# Density, elastic constant C11 and elastic constant C33 of crystals of space group I-4m2 that contain arsenic

The table below holds density, elastic constant C11 and elastic constant C33 for 15 crystals of space group I-4m2 that contain arsenic. All values were calculated with MACE-MPA-0 using MACE 0.3.16. Not all of these crystals are necessarily makeable. This type of calculation does not decide that, and some exist only on paper.

| crystal | density (g/cm³) | C11 (GPa) | C33 (GPa) |
|---|---|---|---|
| Al3AsP2 | 2.80 | 159.2 | 127.42 |
| Al3As2P | 3.23 | 148.0 | 115.17 |
| Al4GaAs3P2 | 3.46 | 145.8 | 113.18 |
| Al5SbAs4 | 3.78 | 122.8 | 103.29 |
| Al4GaSb2As3 | 4.18 | 109.0 | 90.99 |
| Ga3As2P | 4.76 | 130.7 | 100.22 |
| In3AsP2 | 4.82 | 105.0 | 86.84 |
| In5As2P3 | 4.88 | 103.1 | 84.12 |
| Ga2InAs2P | 4.90 | 109.8 | 96.35 |
| AlIn2SbAs2 | 4.99 | 87.1 | 72.86 |
| KFeNiAs2 | 5.07 | 79.9 | 44.24 |
| In5Sb2As3 | 5.38 | 78.2 | 58.57 |
| Ga2BSbAs2 | 5.41 | 88.8 | 114.39 |
| BaFeCoAs2 | 6.75 | 143.1 | 101.44 |
| BaCuRuAs2 | 6.98 | 97.4 | 81.31 |

In most rows a higher elastic constant C11 goes with a lower density. BaFeCoAs2 and In5As2P3 go against the trend. Elastic constant C11: 143.1 GPa and 103.1 GPa. Density: 6.75 g/cm³ and 4.88 g/cm³, so the density of BaFeCoAs2 is higher. Elastic constant C11 is almost the same for Al4GaAs3P2 and BaFeCoAs2, 145.8 GPa and 143.1 GPa. Density differs clearly: 3.46 g/cm³ and 6.75 g/cm³. Range of density: from 2.80 g/cm³ for Al3AsP2 to 6.98 g/cm³ for BaCuRuAs2. Averaged over the 6 crystals that contain aluminium, the density is 3.74 g/cm³. Over the rest it is 5.44 g/cm³.